The density of states near the Fermi level, Fermi velocity and lattice parameter a of crystals of space group Pmm2 that contain selenium

The table lists the density of states near the Fermi level, Fermi velocity and lattice parameter a of 6 crystals of space group Pmm2 that contain selenium, calculated with PBE+D3(BJ) in VASP 6.6.1. Unlike the other columns, the mean atomic mass derives from the formula rather than from the calculations.

| crystal | DOS within 0.2 eV of the Fermi level (states/eV per atom) | mean Fermi velocity (×10⁵ m/s) | a (Å) | mean atomic mass (u) |
|---|---|---|---|---|
| GaAgSeO | 0.283 | 5.55 | 3.064 | 68 |
| ScAgSeO | 0.225 | 6.72 | 3.177 | 62 |
| InAgSeO | 0.226 | 4.08 | 3.468 | 79 |
| MnFeTeSe | 0.506 | 3.70 | 3.558 | 79 |
| GaAuSeS | 0.150 | 3.26 | 3.998 | 94 |
| HgSnTeSe | 0.231 | 6.88 | 4.385 | 131 |

The lattice parameter a and the mean atomic mass tend to rise together in this table. One departure from the trend concerns ScAgSeO and GaAgSeO. The lattice parameter a is 3.177 Å for ScAgSeO and 3.064 Å for GaAgSeO, while the mean atomic mass is 62 u and 68 u respectively, so the mean atomic mass of ScAgSeO is lower. HgSnTeSe shows the largest lattice parameter a in the table (4.385 Å), while GaAgSeO shows the smallest lattice parameter a (3.064 Å).